**Calculated minimum optical phonon frequency, maximum zone-centre phonon frequency without LO shift and minimum direct gap of crystals that contain strontium**

Ran 6 crystals that contain strontium in SIESTA with vdW-DF-C09. The table lists the resulting minimum optical phonon frequency, maximum zone-centre phonon frequency without LO shift and minimum direct gap.

| crystal | structure | min. optical phonon at Γ (cm⁻¹) | max. phonon at Γ, no LO shift (cm⁻¹) | minimum direct gap (eV) |
|---|---|---|---|---|
| SrTiO3 | cubic perovskite | -29 | 544.5 | 2.22 |
| SrBr2 | rutile | -43 | 168.0 | 4.84 |
| SrPbCl4 | P4/nmm | -54 | 247.9 | 3.02 |
| SrPbH4 | P4/nmm | -477 | 1200.5 | 0.43 |
| Sr2PbO4 | I4/mmm | -58 | 652.0 | 1.41 |
| Sr2SiO4 | I4/mmm | 152 | 628.3 | 4.68 |

- For minimum optical phonon frequency, Sr2SiO4 is at the top with 152 cm⁻¹ and SrPbH4 at the bottom with -477 cm⁻¹.
- Where the minimum optical phonon frequency is higher, the minimum direct gap is mostly larger as well.
- Not all pairs follow. For SrTiO3, minimum optical phonon frequency is -29 cm⁻¹ and minimum direct gap is 2.22 eV. For SrBr2, minimum optical phonon frequency is -43 cm⁻¹ and minimum direct gap is 4.84 eV. So the higher minimum optical phonon frequency comes with the smaller minimum direct gap here.

Reading the phonon table: negative entries mark imaginary frequencies. Where one appears, the structure is not stable in this form.